For 7 films with (110) faces, the electron affinity, surface energy, ionisation energy and mean nearest-neighbour distance were calculated with PBE. The program used was Quantum ESPRESSO. The table below shows the results.

| crystal | crystal structure | film | electron affinity (eV) | surface energy (J/m²) | ionisation energy (eV) | mean nearest-neighbour distance (Å) |
|---|---|---|---|---|---|---|
| TiNiSi(110) | half-Heusler | 9.9 Å | 4.1 | 2.350 | 4.127 | 2.353 |
| PbSnS2(110) | Pmc2_1 | 14.8 Å | 3.5 | 0.197 | 4.783 | 2.661 |
| SnS(110) | Pnma | 3.8 Å | 4.2 | 0.200 | 5.253 | 2.592 |
| InN(110) | zinc blende | 3.6 Å | 4.3 | 1.048 | 5.456 | 2.073 |
| CdS(110) | zinc blende | 4.1 Å | 3.9 | 0.282 | 5.999 | 2.481 |
| TiSiO4(110) | I4_1md | 8.8 Å | 5.4 | 0.516 | 7.746 | 1.764 |
| SiO2(110) | I-4 | 6.3 Å | 4.7 | 1.580 | 8.134 | 1.588 |

When the crystals are compared by electron affinity, those with a larger electron affinity mostly have a smaller mean nearest-neighbour distance. SnS(110) and TiNiSi(110) do not follow this tendency. SnS(110) has the larger electron affinity (4.2 eV against 4.1 eV), but its mean nearest-neighbour distance is larger (2.592 Å against 2.353 Å). The largest electron affinity in the table belongs to TiSiO4(110) (5.4 eV), and the smallest to PbSnS2(110) (3.5 eV).